This table holds calculated effective electron mass and band gap for 11 crystals of space group Imm2 that contain oxygen. The method is PBE, and the program is CP2K. Before these calculations, the structures had been relaxed with PBEsol. The column with the mean atomic mass needs no calculation. The formula fixes it.

```json
[
  {"crystal": "ScTaPb2O6", "mean atomic mass (u)": 73.6, "electron mass (mₑ)": 0.32, "band gap (eV)": 2.76},
  {"crystal": "SiGeSnPbO8", "mean atomic mass (u)": 46.2, "electron mass (mₑ)": 0.15, "band gap (eV)": 0.44},
  {"crystal": "BaCaTi2O6", "mean atomic mass (u)": 36.9, "electron mass (mₑ)": 0.92, "band gap (eV)": 2.29},
  {"crystal": "SiGeSnCO8", "mean atomic mass (u)": 30.0, "electron mass (mₑ)": 0.38, "band gap (eV)": 1.94},
  {"crystal": "TiSiGeSnO8", "mean atomic mass (u)": 32.9, "electron mass (mₑ)": 1.35, "band gap (eV)": 1.80},
  {"crystal": "TaNbAl2O8", "mean atomic mass (u)": 38.0, "electron mass (mₑ)": 1.46, "band gap (eV)": 2.29},
  {"crystal": "Mg2Cd2SiGeO8", "mean atomic mass (u)": 35.9, "electron mass (mₑ)": 0.28, "band gap (eV)": 1.75},
  {"crystal": "BaSrCdO3", "mean atomic mass (u)": 64.2, "electron mass (mₑ)": 0.38, "band gap (eV)": 0.78},
  {"crystal": "Sn2Pb4P2O13", "mean atomic mass (u)": 63.6, "electron mass (mₑ)": 0.22, "band gap (eV)": 0.83},
  {"crystal": "SrSc2TiO6", "mean atomic mass (u)": 32.1, "electron mass (mₑ)": 3.61, "band gap (eV)": 2.81},
  {"crystal": "Hf2TiSiO8", "mean atomic mass (u)": 46.7, "electron mass (mₑ)": 1.43, "band gap (eV)": 2.26}
]
```

Crystals with a larger effective electron mass mostly have a larger band gap too. TiSiGeSnO8 and ScTaPb2O6 go against this. TiSiGeSnO8 has the larger effective electron mass, 1.35 mₑ to 0.32 mₑ, while its band gap of 1.80 eV is smaller than the 2.76 eV of ScTaPb2O6. The band gap ranges from 0.44 eV for SiGeSnPbO8 up to 2.81 eV for SrSc2TiO6.